Calculations with HISS, run in the unnamed plane-wave code, supply the Young's modulus, longitudinal speed of sound and transverse speed of sound of the 6 crystals that contain arsenic in the table. Unlike the other columns, the mean atomic mass needs no calculation, since the formula fixes it.

| crystal | structure | Young's modulus (GPa) | longitudinal speed of sound (km/s) | mean atomic mass (u) | transverse speed of sound (km/s) |
|---|---|---|---|---|---|
| B4AsP3 | Cm | 397 | 10.58 | 26.4 | 6.93 |
| AlB3As2P2 | Fmm2 | 264 | 8.60 | 33.9 | 5.36 |
| Al3BAs2P2 | Fmm2 | 161 | 7.53 | 37.9 | 4.42 |
| Sr2NiCuAs2 | P-6m2 | 95 | 4.58 | 74.6 | 2.58 |
| Zn3In3AsP2Te3 | Cm | 80 | 4.37 | 88.4 | 2.41 |
| Zn3In3As2PTe3 | Cm | 78 | 4.26 | 92.0 | 2.35 |

Sorting the crystals by Young's modulus gives exactly the same order as sorting them by transverse speed of sound, without exception. Of all entries, B4AsP3 shows the highest Young's modulus (397 GPa), while Zn3In3As2PTe3 shows the lowest (78 GPa).